For this screening we calculated the Young's modulus and longitudinal speed of sound of 13 crystals that contain tin using WC as implemented in SIESTA 5.4.2, and the results are collected in the table.

```
crystal,Young's modulus (GPa),longitudinal speed of sound (km/s)
InAu2Sn (P-6m2),40,3.052
AuSn (NiAs type),48,3.091
Sn3TeSe2 (Immm),69,3.763
Sn2SeS3 (R-3m),61,3.884
GeSn (P3m1),66,3.971
SiSn3 (P-4m2),68,4.068
CoNiAu2Sn4 (C2/m),115,4.098
Si2SnO6 (C2),53,4.225
AlCuSn (Ima2),91,4.513
SnO (rock salt),85,4.704
SiSn (zinc blende),92,4.935
Si5Sn3 (P-43m),103,5.484
SnO2 (rutile),199,6.491
```

SnO2 stands out with the highest Young's modulus in the table (199 GPa), and InAu2Sn has the lowest Young's modulus (40 GPa). As a rule, though not without exceptions, a crystal with a higher Young's modulus in this table also has a higher longitudinal speed of sound. Not every crystal fits, though. Sn3TeSe2 has a Young's modulus of 69 GPa against 53 GPa for Si2SnO6, but its longitudinal speed of sound, at 3.763 km/s, is lower than the 4.225 km/s of Si2SnO6.